## Films with (110) faces, calculated band gap and electron affinity

Values of band gap and electron affinity for 9 films with (110) faces are given below. They were calculated with GPAW at the PBE0@PBE level. Before these calculations, all structures had been relaxed with PBE.

```
crystal        crystal structure              film  band gap (eV)  electron affinity (eV)
AlB2P3(110)               Cmc2_1             5.2 Å            2.3                    4.02
SiGe(110)            zinc blende  15.9 Å, H-capped            2.2                    3.00
C(110)                   diamond   8.8 Å, H-capped            3.5                    0.54
GaInN2(110)                I-42d             6.8 Å            2.3                    4.33
SnS2(110)                  I-42d             8.7 Å            3.4                    4.40
BN(110)              zinc blende             9.0 Å            4.5                    3.49
SnS(110)                    Pnma             3.8 Å            2.3                    3.75
LiZnP(110)          half-Heusler            18.3 Å            2.6                    2.40
Cd2As2O7(110)               C2/m            11.1 Å            4.3                    4.72
```

BN(110) and SiGe(110) mark the two ends of the band gap range. The value is 4.5 eV for BN(110) and 2.2 eV for SiGe(110). We find no clear trend of the band gap with the electron affinity in this set. GaInN2(110) and SnS2(110) have nearly the same electron affinity, 4.33 eV and 4.40 eV. Their band gaps differ clearly: 2.3 eV against 3.4 eV.